### Formation energy and volume per atom for a set of crystals that contain erbium

I run PBE calculations in VASP 6.6.1 for 15 crystals that contain erbium, and the table shows the resulting formation energy and volume per atom. The column with the mean atomic mass needs no calculation beyond the formula.

```
crystal        structure  formation energy (eV/atom)  mean atomic mass (u)  volume per atom (Å³)
ErAl8Fe4          I4/mmm                      -0.429                  46.7                 14.53
Er2Fe17C3           R-3m                      -0.091                  60.0                 12.06
ErTiFe8Co3          Imm2                      -0.111                  64.5                 12.76
Er2Ni3Si5           Ibam                      -0.784                  65.1                 14.85
Er3Ni13B2         P6/mmm                      -0.448                  71.5                 12.61
ErFe6Ge6          P6/mmm                      -0.286                  72.2                 14.04
ErGa6Co6            Immm                      -0.328                  72.2                 13.63
Na3Er3NiAs4       P6_3mc                      -0.818                  84.5                 22.45
ErCr6In6            Cmmm                       0.209                  89.9                 19.56
Er2Ti6In15Fe7         C2                       0.031                  91.2                 18.94
ErGaCo              Pnma                      -0.493                  98.6                 17.26
Er3ZnNi2B          Fd-3m                      -0.236                  99.3                 18.40
Er2InNi2          P4/mbm                      -0.530                 113.3                 19.45
Er2Fe2RhSn5         Ibam                      -0.315                 114.3                 20.84
Er8FeGe2Sb4        I-42m                      -0.649                 135.1                 24.42
```

Er8FeGe2Sb4 has the largest volume per atom in the table, 24.42 Å³, and Er2Fe17C3 the smallest, 12.06 Å³. I see a tendency for the volume per atom to be larger in crystals whose mean atomic mass is higher. Compare Er3Ni13B2 with ErAl8Fe4. The mean atomic mass is 71.5 u for Er3Ni13B2 and 46.7 u for ErAl8Fe4. The volume per atom is 12.61 Å³ and 14.53 Å³. So Er3Ni13B2 has the higher mean atomic mass and yet the smaller volume per atom. Another exception comes from Er3ZnNi2B and Na3Er3NiAs4. The mean atomic mass of Er3ZnNi2B is higher, at 99.3 u compared with 84.5 u for Na3Er3NiAs4, but Er3ZnNi2B still shows a volume per atom of 18.40 Å³, which is smaller than the 22.45 Å³ of Na3Er3NiAs4.